# Fermi velocity and formation energy of crystals that contain molybdenum

For 11 crystals that contain molybdenum we compute the Fermi velocity and formation energy with PBE, using the unnamed code, and collect the results in the table below.

| crystal | structure | mean Fermi velocity (×10⁵ m/s) | formation energy (eV/atom) |
|---|---|---|---|
| Ta2CdMo | Heusler | 2.384 | 0.29 |
| Ta2HgMo | Heusler | 2.590 | 0.33 |
| CoMo | CsCl type | 3.457 | 0.26 |
| MoC | NiAs type | 3.554 | −0.04 |
| VMoN2 | Pmm2 | 3.758 | −0.75 |
| CoMo | R-3m | 4.139 | 0.26 |
| TiCr2Mo | Heusler | 4.164 | −0.01 |
| TiNbMo2 | Heusler | 4.754 | −0.09 |
| TiMoN2 | R-3m | 5.150 | −0.92 |
| MoP | NiAs type | 5.805 | −0.63 |
| NbWMo2 | Cmm2 | 6.854 | −0.05 |

As a rule, though not without exception, the crystals with the higher formation energy show the lower Fermi velocity. One exception concerns NbWMo2 and VMoN2: NbWMo2 has the higher formation energy, −0.05 eV/atom compared with −0.75 eV/atom, but its Fermi velocity, 6.854 ×10⁵ m/s, is higher than the 3.758 ×10⁵ m/s of VMoN2. Among these crystals, Ta2HgMo has the highest formation energy, 0.33 eV/atom, and TiMoN2 the lowest, −0.92 eV/atom.